This table gives the band gaps of 12 crystals of space group P1 as calculated with LAK in VASP. The geometries come from a prior relaxation with PBE, a method other than the one used for the properties. Mean atomic masses were worked out from the formulas and do not depend on the method of calculation.

```
crystal          mean atomic mass (u)  band gap (eV)
AlGa2InSb4                         96          0.560
Pd4AsP3Br4                         76          0.185
ZrSi2GeN4O2                        31          3.911
TiSiSnO6                           32          3.998
AlGa2In3N6                         50          1.461
GaInAs2                            84          0.538
RbKIn2B2P4H2O18                    26          4.827
Si2GePbN4O2                        42          2.030
ZrTi3O8                            30          2.829
Ga6AsP4N                           53          0.822
Co2NiCu3Ir2                        94          0.000
Si3GeC2S2O2                        28          2.909
```

The band gap spans from 0.000 eV for Co2NiCu3Ir2 to 4.827 eV for RbKIn2B2P4H2O18. Crystals with a higher mean atomic mass tend to have a smaller band gap. Compare AlGa2InSb4 with Pd4AsP3Br4: although AlGa2InSb4 has the higher mean atomic mass, 96 u as opposed to 76 u, its band gap (0.560 eV) is larger than that of Pd4AsP3Br4 (0.185 eV). Likewise, the mean atomic mass of TiSiSnO6 is higher than that of ZrTi3O8, with 32 u against 30 u, while the band gap of TiSiSnO6 is larger, at 3.998 eV against 2.829 eV. The 6 crystals that contain oxygen have a mean band gap of 3.417 eV, the others one of 0.594 eV.